The Fermi velocities of 8 crystals that contain palladium were obtained from LAK calculations performed with VASP 6.6.1 and are collected in the table. The calculations were based on structures relaxed in advance with PBEsol. The column for the mean atomic mass is given by the formula and does not depend on the calculations.

```
crystal            mean Fermi velocity (×10⁵ m/s)  mean atomic mass (u)
GdPd (Cmcm)                                   4.9                 131.8
NiAuPdSn (P3m1)                               4.5                 120.2
PdSnSb2 (R3m)                                 7.5                 117.2
InPd2Ge (C222)                                6.4                 100.1
Pd2SiGe (C222)                                5.9                  78.4
TiZn2Pd (Heusler)                             3.2                  71.3
FeCo2Pd (P-6m2)                               4.7                  70.0
AlGaFePd (P4mm)                               6.4                  64.7
```

The highest Fermi velocity in the table is found for PdSnSb2 (7.5 ×10⁵ m/s), and the lowest for TiZn2Pd (3.2 ×10⁵ m/s). Within this table, the mean atomic mass shows no recognisable trend with the Fermi velocity.